Films with (010) faces, work function and net spin moment per atom

The data set covers 8 films with (010) faces. For each of them the table gives the work function and net spin moment per atom, calculated with PBE in CP2K. All structures come from an earlier relaxation with PBEsol, and I used them as they were.

```
crystal          crystal structure                    film  work function (eV)  net moment per atom (μB)
CrCdTe2(010)                   R3m                   8.9 Å               4.591                      0.98
FeB4(010)                     Pnnm                   7.9 Å               5.842                      0.08
Ga2Fe3B10(010)                   –  8 Å, Ga at the surface               4.529                      0.10
MnFe2Ni3B3(010)                  –  8 Å, Mn at the surface               3.219                      0.95
MnFeCo(010)                      –  8 Å, Mn at the surface               3.862                      2.47
FeMo(010)                     Cmme                   4.2 Å               4.506                      1.16
AlFeCo(010)                      –  8 Å, Al at the surface               4.478                      1.22
MnFeB2(010)                 Pmc2_1                  12.1 Å               4.614                      0.91
```

I see a tendency for crystals with a larger net spin moment per atom to have a smaller work function, with some exceptions. Compare FeMo(010) with MnFe2Ni3B3(010). With 1.16 μB against 0.95 μB, FeMo(010) has a larger net spin moment per atom, yet its work function of 4.506 eV is larger than the 3.219 eV of MnFe2Ni3B3(010). The net spin moment per atom is largest for MnFeCo(010), at 2.47 μB, and smallest for FeB4(010), at 0.08 μB.